Computed density and band gap for crystals that contain tellurium

Here are the density and band gap of 8 crystals that contain tellurium. None of these values is taken from experiment: each comes from my own HSE12s calculation in the unnamed plane-wave code.

```
crystal,density (g/cm³),band gap (eV)
CdAu2SiTe4 (I-42m),7.032,0.444
CdAu2SnTe4 (I-42m),7.099,0.000
GaCuTeS (Cc),5.276,1.869
Ga2Cu2Te3S (C2),5.580,1.653
Ga2Cu2TeS3 (C2),4.843,2.076
CdAu2GeTe4 (I-42m),7.165,0.000
GaCuTe2 (I-42d),5.806,1.519
Cu4SiGeTe6 (Cm),5.774,0.000
```

Crystals with a larger band gap mostly have a lower density. One counterexample is CdAu2SiTe4 compared with Cu4SiGeTe6. Its band gap is larger (0.444 eV versus 0.000 eV), while its density is higher (7.032 g/cm³ versus 5.774 g/cm³).